The table below gives the calculated band gap and lattice parameter a of 13 crystals of space group Pm that contain fluorine, obtained with PBEsol in VASP.

```
crystal	band gap (eV)	a (Å)
Mo2Sn2N5F5	0.2	6.8053
Na8Tl2Br2ClF7	0.7	6.2058
La2Lu2N3F3	1.2	5.9903
La2Y2N3F3	1.2	6.0446
La2In2N3F3	1.4	5.6269
La2Sc2N3F3	1.4	5.8324
Na8Tl2Br2Cl3F5	1.5	6.4663
K2S2ClO4F	1.8	4.9561
Na8Tl2Br2Cl7F	3.1	6.9519
Mg4ClF7	4.3	5.4126
Ca4Cl5F3	4.8	6.8267
CaMg7O2F12	5.0	4.9262
Ba4ClF7	6.1	6.8369
```

- The largest lattice parameter a belongs to Na8Tl2Br2Cl7F (6.9519 Å), the smallest lattice parameter a to CaMg7O2F12 (4.9262 Å).
- The values give no clear sign that band gap and lattice parameter a are connected in this set.
- Of the crystals listed, 3 contain sodium. Their mean lattice parameter a is 6.5413 Å, compared with 5.9258 Å for the rest.

As is usual with PBEsol, the calculated band gaps tend to be smaller than measured.